# Minimum direct gap, electron affinity and layer spacing of sheets that contain tellurium

A table of 12 sheets that contain tellurium is given below, with the minimum direct gap, electron affinity and layer spacing of each. These quantities were computed with LDA, and CP2K was used for the calculations.

\begin{tabular}{lrrrr}
\hline
crystal & form & minimum direct gap (eV) & electron affinity (eV) & layer spacing (Å) \\
\hline
Mo2Te3Se & 2 layers & 1.08 & 3.9 & 6.806 \\
MoTe2 & parallel, Te over Te & 1.14 & 4.0 & 7.753 \\
Al2TeSe & 2 layers & 1.85 & 4.0 & 8.581 \\
InTe & parallel, Te over Te & 1.27 & 4.1 & 9.619 \\
As2Te2S & 2 layers & 0.92 & 4.1 & 9.438 \\
GaGeTe & 2 layers & 0.71 & 4.1 & 11.522 \\
GaTe & 3 layers & 1.11 & 4.3 & 8.341 \\
SnBiSbTe4 & 2 layers & 0.40 & 4.5 & 13.635 \\
PbSb2Te4 & 2 layers & 0.36 & 4.6 & 13.655 \\
Bi2Te3 & parallel, Te over Bi & 0.70 & 4.6 & 10.479 \\
BiSbTe3 & 2 layers & 0.48 & 4.6 & 10.037 \\
BiSbTeSe2 & turned 180°, Se over Se & 0.83 & 4.8 & 10.649 \\
\hline
\end{tabular}

Of all crystals in the table, PbSb2Te4 has the largest layer spacing, 13.655 Å, while Mo2Te3Se has the smallest layer spacing, 6.806 Å. When the crystals are compared in pairs, the one with the larger minimum direct gap usually has the smaller layer spacing. The trend does not hold everywhere. Compared with Mo2Te3Se, Al2TeSe has a larger minimum direct gap (1.85 eV against 1.08 eV), but its layer spacing is larger (8.581 Å against 6.806 Å). When the mean layer spacing is taken separately, 11.994 Å is obtained for the 4 crystals that contain antimony and 9.067 Å for the others.